## Calculated minimum direct gap, ionisation energy and electron affinity of films with (010) faces

For each of 10 films with (010) faces the table gives minimum direct gap, ionisation energy and electron affinity from LAK calculations run in VASP. The calculations use structures relaxed previously with r2SCAN.

```
crystal           crystal structure    film  minimum direct gap (eV)  ionisation energy (eV)  electron affinity (eV)
PbF2(010)                      Pnma   5.8 Å                     4.85                     6.3                     1.5
Al5SbAs2P2(010)                Imm2   4.0 Å                     1.79                     5.1                     3.4
MgCd2Te2Se(010)                  Cm  11.2 Å                     2.27                     5.9                     3.6
Al3AsPN(010)                   Imm2   7.4 Å                     1.23                     5.0                     3.7
NaNO2(010)                     Imm2   5.4 Å                     2.99                     6.8                     3.8
Ge6TeSe5(010)                    Cm  17.8 Å                     0.88                     4.9                     4.1
Al2Ga3InSb6(010)                 Cm   6.6 Å                     0.66                     4.9                     4.5
OsP2(010)                      Pnnm  14.7 Å                     0.93                     5.7                     4.8
SnSiO4(010)                    Cmmm   9.7 Å                     2.19                     7.3                     5.1
TiGeO4(010)                    Cmmm   9.8 Å                     1.31                     7.8                     6.5
```

The 3 crystals that contain oxygen have a mean ionisation energy of 7.3 eV, the others one of 5.4 eV. In this table, a larger minimum direct gap usually comes with a higher ionisation energy. The tendency fails for PbF2(010) compared with TiGeO4(010). Its minimum direct gap is larger (4.85 eV against 1.31 eV), but its ionisation energy is lower (6.3 eV against 7.8 eV).